Calculated values of gap between filled and empty levels and substitution energy for 8 tin-doped crystals that contain boron follow. Method: r2SCAN. Program: unnamed code.

\begin{tabular}{lrrrr}
\hline
crystal & crystal structure & defect & gap between filled and empty levels (eV) & substitution energy (eV) \\
\hline
SiB3 & Imma & Sn-doped, cell of 32 atoms & 1.249 & 1.057 \\
B3BiO6 & C2 & Sn-doped, cell of 40 atoms & 1.233 & 4.797 \\
AlGaB4N6 & Cm & Sn-doped, cell of 72 atoms & 0.608 & 8.537 \\
GaBO3 & R-3c & Sn-doped, cell of 40 atoms & 0.303 & 3.037 \\
AlInB2P4 & Amm2 & Sn-doped, cell of 32 atoms & 0.000 & 2.490 \\
InB3Sb2P2 & R3m & Sn-doped, cell of 32 atoms & 0.000 & 0.998 \\
AlCu2BS4 & I-4 & Sn-doped, cell of 32 atoms & 0.000 & 3.451 \\
CrBO3 & R-3c & Sn-doped, cell of 40 atoms & 0.000 & 3.484 \\
\hline
\end{tabular}

Across these crystals, substitution energy and gap between filled and empty levels vary without a clear connection. The energies given are for neutral defects, taking the pure elements as the source and sink of exchanged atoms.